I ran PW91 calculations in FLEUR on 14 crystals of space group Pmm2, and the table below collects their density of states near the Fermi level and Fermi velocity. The crystal structures were relaxed beforehand with PBEsol. Unlike the other columns, the mean atomic mass follows from the formula alone.

\begin{tabular}{lrrr}
\hline
crystal & DOS within 0.2 eV of the Fermi level (states/eV per atom) & mean Fermi velocity (×10⁵ m/s) & mean atomic mass (u) \\
\hline
TiNbSi2 & 0.583 & 4.591 & 49 \\
CrWN2 & 0.621 & 3.381 & 66 \\
YZrHf2 & 0.817 & 2.802 & 134 \\
InBAsP & 0.259 & 4.957 & 58 \\
GaInAsN & 0.237 & 5.127 & 68 \\
ScZrTaV & 1.050 & 3.180 & 92 \\
AlCuRu2 & 0.929 & 2.849 & 73 \\
TaWC2 & 0.606 & 3.683 & 97 \\
AlGaAsN & 0.155 & 4.557 & 46 \\
AlCuRh2 & 0.549 & 4.557 & 74 \\
TiWC2 & 0.823 & 2.662 & 64 \\
VWC2 & 0.724 & 2.963 & 65 \\
GaSbAsN & 0.243 & 5.619 & 70 \\
MnFe3 & 1.111 & 3.079 & 56 \\
\hline
\end{tabular}

The Fermi velocity is highest for GaSbAsN and lowest for TiWC2, at 5.619 ×10⁵ m/s and 2.662 ×10⁵ m/s respectively. Crystals with a higher Fermi velocity mostly have a lower density of states near the Fermi level, though not in every case. I note an exception in ScZrTaV and YZrHf2. The Fermi velocity is 3.180 ×10⁵ m/s for ScZrTaV and 2.802 ×10⁵ m/s for YZrHf2, and the density of states near the Fermi level is 1.050 states/eV per atom and 0.817 states/eV per atom, so the density of states near the Fermi level of ScZrTaV is higher. With Fermi velocities of 4.591 ×10⁵ m/s and 4.557 ×10⁵ m/s, TiNbSi2 and AlGaAsN are almost alike. Their densities of states near the Fermi level, 0.583 states/eV per atom and 0.155 states/eV per atom, are not.